The density of states near the Fermi level and work function of 8 films with (110) faces were determined by PBE calculations in VASP and are presented below. Structural relaxation preceded the present calculations and was carried out with PBEsol.

| crystal | crystal structure | film | DOS within 0.2 eV of the Fermi level (states/eV per atom) | work function (eV) |
|---|---|---|---|---|
| In(110) | bcc | 13.2 Å | 0.57 | 3.79 |
| TaVRu2(110) | P4/mmm | 8.3 Å | 1.10 | 4.70 |
| Li2GaPt(110) | F-43m | 6.3 Å | 0.43 | 3.68 |
| Li3Au(110) | Fm-3m | 6.6 Å | 0.38 | 3.42 |
| MoC(110) | zinc blende | 14.8 Å | 0.60 | 4.90 |
| TiN(110) | rock salt | 4.5 Å | 0.54 | 3.20 |
| IrRu(110) | P4/mmm | 7.6 Å | 1.22 | 5.24 |
| TaAl(110) | P4/mmm | 7.9 Å | 0.61 | 4.11 |

Of all entries, IrRu(110) shows the highest density of states near the Fermi level, 1.22 states/eV per atom, whereas the density of states near the Fermi level of Li3Au(110), 0.38 states/eV per atom, is the lowest. With some exceptions, the crystals with a larger work function also show a higher density of states near the Fermi level. A counterexample is given by Li2GaPt(110) and TiN(110). With a work function of 3.68 eV, Li2GaPt(110) exceeds TiN(110) (3.20 eV) in this respect, but its density of states near the Fermi level, 0.43 states/eV per atom, is lower than the 0.54 states/eV per atom found for TiN(110).